**On the elastic constant C13, elastic constant C12, elastic constant C33 and Young's modulus of crystals of space group P-4m2**

Below are the elastic constant C13, elastic constant C12, elastic constant C33 and Young's modulus of 10 crystals of space group P-4m2. All values were calculated with PET-OMat-S in UPET 0.3.1.

\begin{tabular}{lrrrr}
\hline
crystal & C13 (GPa) & C12 (GPa) & C33 (GPa) & Young's modulus (GPa) \\
\hline
MnHgS2 & 48.57 & 35.08 & 62 & 42 \\
LuMgZn3In3 & 36.06 & 42.51 & 76 & 45 \\
Mn3Co3Ni2N2 & 32.96 & 58.88 & 205 & 191 \\
LiAgPbN2 & 40.43 & 71.40 & 93 & 43 \\
Hf4Ti2SiGeO16 & 136.68 & 93.05 & 405 & 192 \\
Zr2CuAgSi4 & 76.48 & 114.80 & 174 & 184 \\
Fe3Co2Pt3 & 95.90 & 130.44 & 199 & 183 \\
AlFeCu3Pd3 & 124.27 & 135.92 & 194 & 143 \\
Ni3Pt3Sn2 & 142.75 & 154.12 & 253 & 159 \\
Ni3Pt3Sb2 & 144.05 & 168.78 & 226 & 69 \\
\hline
\end{tabular}

Hf4Ti2SiGeO16 had the highest elastic constant C33, 405 GPa, and MnHgS2 the lowest, 62 GPa. Where the elastic constant C33 was higher, the Young's modulus was usually higher too. Ni3Pt3Sb2 and Zr2CuAgSi4 went against this. Ni3Pt3Sb2 had the higher elastic constant C33, 226 GPa against 174 GPa, but its Young's modulus, 69 GPa, was lower than the 184 GPa of Zr2CuAgSi4.